Calculated minimum optical phonon frequency, shear modulus and Poisson's ratio for crystals of three elements

For this comparison I took 7 crystals of three elements and calculated their minimum optical phonon frequency, shear modulus and Poisson's ratio with PBEsol, using the unnamed plane-wave code.

| crystal | min. optical phonon at Γ (cm⁻¹) | shear modulus (GPa) | Poisson's ratio |
|---|---|---|---|
| Ru3WO8 (Immm) | -223.1 | 91.97 | 0.3492 |
| V2Zn5Pt (C222) | 49.0 | 31.52 | 0.3867 |
| AlGaSe3 (R-3) | 62.8 | 26.57 | 0.3443 |
| Fe6Ge2C (P-62m) | 70.6 | 80.03 | 0.3375 |
| CaZnO2 (R-3m) | 88.7 | 52.12 | 0.3389 |
| ZrSi7C8 (Pm) | 104.5 | 118.11 | 0.2579 |
| TiNbSi4 (F222) | 183.1 | 129.51 | 0.1932 |

I see a general tendency for the Poisson's ratio to be lower when the shear modulus is higher. It is a tendency, not a law. The tendency does not hold for Ru3WO8 compared with CaZnO2. Although the shear modulus of Ru3WO8 is higher (91.97 GPa against 52.12 GPa), its Poisson's ratio, 0.3492, is higher than the 0.3389 of CaZnO2. The highest shear modulus in the table belongs to TiNbSi4, at 129.51 GPa, and the lowest to AlGaSe3, at 26.57 GPa.

In the phonon table, a negative frequency marks an imaginary one, and it tells me that the structure is not stable in this form.